The following table gives band gap and ionisation energy for 11 films that contain gallium. The values were obtained with PBEsol, as implemented in Quantum ESPRESSO.

```
crystal             crystal structure   film  band gap (eV)  ionisation energy (eV)
Ba3GaN3(0001)                  P6_3/m  5.7 Å          0.795                   2.742
Al2Ga3Sb4P(100)                  Imm2  8.5 Å          0.348                   4.673
Ga3Sb2As(100)                   I-4m2  4.2 Å          0.740                   4.811
Al3GaSb4(11-20)                   R3m  8.7 Å          0.617                   4.813
Ga5As3P2(010)                      Cm  7.9 Å          0.983                   5.111
Ga3As2P(010)                     Imm2  5.9 Å          0.259                   5.176
AlGa2AsP2(11-20)                 P3m1  9.8 Å          0.777                   5.306
Al3Ga2SbAs4(11-20)                R3m  4.1 Å          1.598                   5.381
AlGa2N3(11-20)                   P3m1  4.7 Å          1.365                   5.489
AlGaIn3P5(11-20)                  R3m  4.0 Å          1.850                   5.596
Ga3NO3(0001)                   P6_3/m  6.2 Å          1.685                   6.322
```

AlGaIn3P5(11-20) shows the largest band gap in the table, 1.850 eV, while Ga3As2P(010) shows the smallest, 0.259 eV. As a tendency, the ionisation energy is higher for the crystals with a larger band gap. The tendency fails for Ba3GaN3(0001) and Ga3As2P(010). Although Ba3GaN3(0001) has the larger band gap, 0.795 eV against 0.259 eV, its ionisation energy of 2.742 eV is lower than the 5.176 eV of Ga3As2P(010).